**Films that contain germanium, with calculated ionisation energy, electron affinity and band gap**

GPAW was used to calculate the ionisation energy, electron affinity and band gap of 12 films that contain germanium with PBE, and the results were entered in the table.

| crystal | crystal structure | film | ionisation energy (eV) | electron affinity (eV) | band gap (eV) |
|---|---|---|---|---|---|
| CaGaGeH(11-20) | P3m1 | 6.2 Å | 4.1 | 3.67 | 0.41 |
| Si2Ge3Sn(010) | Imm2 | 6.1 Å, H-capped | 4.3 | 3.46 | 0.87 |
| SiGe6(001) | C2/m | 9.2 Å, H-capped | 4.4 | 3.64 | 0.76 |
| Si2GeSnC2(11-20) | P3m1 | 3.5 Å | 4.6 | 4.07 | 0.58 |
| Ge3Sn(11-20) | P3m1 | 8.4 Å, H-capped | 4.7 | 3.68 | 1.01 |
| SiGe3Sn2(11-20) | P3m1 | 6.4 Å, H-capped | 4.7 | 3.65 | 1.06 |
| GeSiC2(110) | I-42d | 9.5 Å, H-capped | 4.8 | 2.65 | 2.17 |
| SiGe(001) | Pmma | 11.2 Å, H-capped | 4.8 | 3.66 | 1.16 |
| GeSn3(11-20) | P3m1 | 6.8 Å, H-capped | 5.0 | 3.80 | 1.20 |
| Si3Ge(11-20) | R3m | 3.9 Å, H-capped | 5.1 | 2.96 | 2.13 |
| SiGe2Sn(11-20) | P3m1 | 4.2 Å, H-capped | 5.4 | 3.00 | 2.39 |
| SiGeN2O(010) | Cc | 8.5 Å | 6.6 | 4.31 | 2.25 |

SiGe2Sn(11-20) showed the largest band gap in the table (2.39 eV), while the smallest band gap, 0.41 eV, was found for CaGaGeH(11-20). A larger band gap mostly went together with a higher ionisation energy.

Not every crystal followed this tendency. Si2Ge3Sn(010), with a band gap of 0.87 eV, had a larger band gap than Si2GeSnC2(11-20) (0.58 eV), yet its ionisation energy of 4.3 eV was lower than the 4.6 eV of Si2GeSnC2(11-20). For the 9 crystals that contain silicon, the mean band gap came to 1.49 eV. The remaining crystals averaged 0.87 eV.